Minimum direct gap and effective electron mass for a set of crystals that contain yttrium

We calculated the minimum direct gap and effective electron mass of 13 crystals that contain yttrium with LDA (VWN), using FLEUR. The results are given in the table. The structures used here had been relaxed with PBEsol.

```json
[
  {"crystal": "YAlO3", "structure": "Imma", "minimum direct gap (eV)": 4.318, "electron mass (mₑ)": 0.8},
  {"crystal": "La4Y2O9", "structure": "C2/m", "minimum direct gap (eV)": 3.860, "electron mass (mₑ)": 1.3},
  {"crystal": "YBO3", "structure": "cubic perovskite", "minimum direct gap (eV)": 3.782, "electron mass (mₑ)": 0.5},
  {"crystal": "YAlO3", "structure": "I4/mcm", "minimum direct gap (eV)": 3.599, "electron mass (mₑ)": 0.6},
  {"crystal": "YAlO3", "structure": "cubic perovskite", "minimum direct gap (eV)": 3.388, "electron mass (mₑ)": 0.4},
  {"crystal": "YAlO3", "structure": "P3m1", "minimum direct gap (eV)": 3.062, "electron mass (mₑ)": 0.4},
  {"crystal": "YGa2InO6", "structure": "R3", "minimum direct gap (eV)": 2.629, "electron mass (mₑ)": 0.3},
  {"crystal": "YAlInN3", "structure": "P2_1", "minimum direct gap (eV)": 2.204, "electron mass (mₑ)": 0.4},
  {"crystal": "YGa2InO6", "structure": "P-3m1", "minimum direct gap (eV)": 2.182, "electron mass (mₑ)": 0.3},
  {"crystal": "YInN2", "structure": "R-3m", "minimum direct gap (eV)": 1.937, "electron mass (mₑ)": 0.2},
  {"crystal": "CsYTe2", "structure": "R-3m", "minimum direct gap (eV)": 1.764, "electron mass (mₑ)": 0.4},
  {"crystal": "YScInN3", "structure": "Imm2", "minimum direct gap (eV)": 1.429, "electron mass (mₑ)": 0.4},
  {"crystal": "YAl2InN4", "structure": "P3m1", "minimum direct gap (eV)": 1.353, "electron mass (mₑ)": 0.2}
]
```

Of all entries, YAlO3 (Imma) has the largest minimum direct gap (4.318 eV). YAl2InN4 has the smallest (1.353 eV). The effective electron mass and the minimum direct gap tend to rise together. Compare CsYTe2 and YGa2InO6 (R3). The effective electron mass is 0.4 mₑ for CsYTe2 and 0.3 mₑ for YGa2InO6 (R3). The minimum direct gap of CsYTe2, 1.764 eV, is nevertheless smaller than that of YGa2InO6 (R3), 2.629 eV.